Table of band gaps for crystals that contain selenium

We ran WC calculations in SIESTA for 9 crystals that contain selenium. The table shows the resulting band gaps. The crystal structures were relaxed beforehand with another method, PBE. The mean atomic mass is taken from the formula. It is not a result of the calculations.

```
crystal      structure  mean atomic mass (u)  band gap (eV)
PbSe         rock salt                 143.1          0.432
PdSeS           Pca2_1                  72.5          0.528
Cr2Se3             R-3                  68.2          0.000
Mg5Hg3Se4S4        R3m                  73.0          0.149
Pb3SeS2           C2/m                 127.4          0.404
In2SeS          Pmn2_1                  85.2          1.168
ZnHg6Te6Se         R3m                 151.0          0.000
TeSe5               P1                  87.1          0.702
SnPb4Se5        I4/mmm                 134.2          0.158
```

The mean atomic mass does not tell you much about the band gap here. We see no clear trend. Band gaps from WC are usually smaller than measured ones.